**Mean nearest-neighbour distance and formation energy for a set of crystals that contain hydrogen**

SCAN calculations in GPAW 26.7.0 gave the mean nearest-neighbour distance and formation energy listed here for 8 crystals that contain hydrogen.

| crystal | mean nearest-neighbour distance (Å) | formation energy (eV/atom) |
|---|---|---|
| NaZn2CuH6 (Fm-3m) | 1.9188 | 0.291 |
| Ga2PbH2 (P-3m1) | 1.8811 | 0.255 |
| LiH (rock salt) | 2.0088 | -0.477 |
| BaGa2H2 (P-3m1) | 1.9021 | -0.512 |
| CaLiH3 (cubic perovskite) | 1.9524 | -0.563 |
| LiSrH3 (cubic perovskite) | 2.0518 | -0.614 |
| BaLiH3 (cubic perovskite) | 2.1674 | -0.624 |
| Cs2HBr (P4/mmm) | 3.5069 | -1.164 |

Where the mean nearest-neighbour distance is larger, the formation energy tends to be lower. NaZn2CuH6 goes against this: its mean nearest-neighbour distance is larger than that of Ga2PbH2 (1.9188 Å against 1.8811 Å), yet its formation energy is higher (0.291 eV/atom against 0.255 eV/atom). With mean nearest-neighbour distance 1.9188 Å for NaZn2CuH6 and 1.9021 Å for BaGa2H2, the two are close, yet their formation energies differ clearly: 0.291 eV/atom against -0.512 eV/atom.